## Calculated effective hole mass and minimum direct gap of crystals that contain gallium

Calculations with TPSS in VASP 6.6.1 give the effective hole mass and minimum direct gap of the 14 crystals that contain gallium listed in the table below. All crystal structures were first relaxed with a different method, namely PBEsol, and then used in these calculations. The mean atomic mass needs no calculation of this kind, since the formula determines it.

\begin{tabular}{lrrr}
\hline
crystal & mean atomic mass (u) & hole mass (mₑ) & minimum direct gap (eV) \\
\hline
YAl2GaN4 (P-42m) & 34 & 1.520 & 2.5 \\
Sr2VGaO6 (Fm-3m) & 39 & 1.102 & 1.6 \\
AlGaB2N4 (Cm) & 22 & 0.673 & 3.9 \\
Y2ScGaN4 (R-3m) & 44 & 0.555 & 1.4 \\
GaB3P2N2 (P3m1) & 24 & 0.394 & 0.6 \\
AlGa3In2N6 (P31m) & 46 & 0.363 & 1.2 \\
GaAlP2 (P3m1) & 40 & 0.334 & 1.8 \\
GaB3P4 (P-43m) & 28 & 0.248 & 0.4 \\
AlGa2In2P5 (Imm2) & 55 & 0.232 & 1.4 \\
AlGaSbP (Pmm2) & 62 & 0.181 & 0.5 \\
GaAlAs2 (Cm) & 62 & 0.177 & 1.3 \\
GaB2Sb2As (Imm2) & 68 & 0.163 & 1.2 \\
Ga4As3P (Pmm2) & 67 & 0.149 & 0.9 \\
Ga5SbAs2P2 (I-4m2) & 68 & 0.128 & 0.7 \\
\hline
\end{tabular}

The mean atomic mass tends to run against the effective hole mass. Crystals whose effective hole mass is larger mostly show a lower mean atomic mass, though not in every case. Exceptions exist, and Y2ScGaN4 and GaB3P4 provide one. Although Y2ScGaN4 has the larger effective hole mass of the two, 0.555 mₑ against 0.248 mₑ, its mean atomic mass of 44 u is higher than that of GaB3P4, 28 u. The effective hole mass spans a range from 0.128 mₑ for Ga5SbAs2P2 up to 1.520 mₑ for YAl2GaN4.